Maximum gap near the Fermi level and defect formation energy across point defects in crystals that contain aluminium

The table lists the maximum gap near the Fermi level and defect formation energy of 13 point defects in crystals that contain aluminium, calculated with PBEsol in GPAW.

```
crystal     crystal structure                                                defect  max. gap near the Fermi level (eV)  defect formation energy (eV)
AlInP2                  P-4m2                     Ar interstitial, cell of 33 atoms                                1.51                          4.48
Al5InAs5P                  Cm     In-on-Al antisite (site 3 of 5), cell of 36 atoms                                1.19                          0.54
AlGa4As5                   Cm            As vacancy (site 3 of 5), cell of 29 atoms                                0.39                          3.30
AlGaInAs3                Imm2                   Al-on-Ga antisite, cell of 30 atoms                                0.59                         -0.26
GaAlAs2                   R3m  As vacancy (next to 1 Al and 3 Ga), cell of 27 atoms                                0.76                          3.45
Al2CdS4                spinel                     Cd interstitial, cell of 29 atoms                                1.29                          3.27
ScAl5N6                    Cm             N vacancy (site 1 of 6), cell of 35 atoms                                1.77                          5.04
ScAl2InN4                P2/m                          Sc vacancy, cell of 31 atoms                                1.99                          8.32
Al6SbAs3P2                 Cm     Sb-on-Al antisite (site 2 of 4), cell of 36 atoms                                0.28                          2.33
AlCuS2                  I-42d                   Al-on-Cu antisite, cell of 32 atoms                                1.60                          2.57
ZnAl2O4                spinel                      O interstitial, cell of 29 atoms                                3.18                          2.87
Al2GaAs3                 Imm2                     Al interstitial, cell of 31 atoms                                0.39                          3.04
MgAlInO4                  R3m                      O interstitial, cell of 29 atoms                                2.16                          1.79
```

The Sc vacancy in ScAl2InN4 has the highest defect formation energy in the table, 8.32 eV, and the Al-on-Ga antisite in AlGaInAs3 the lowest defect formation energy, -0.26 eV. In this table, defect formation energy and maximum gap near the Fermi level show no clear relation. Of the crystals, 6 contain arsenic. Their mean defect formation energy is 2.07 eV, against 4.05 eV for the others.

The defects are neutral, and their energies are for atoms exchanged with the pure elements.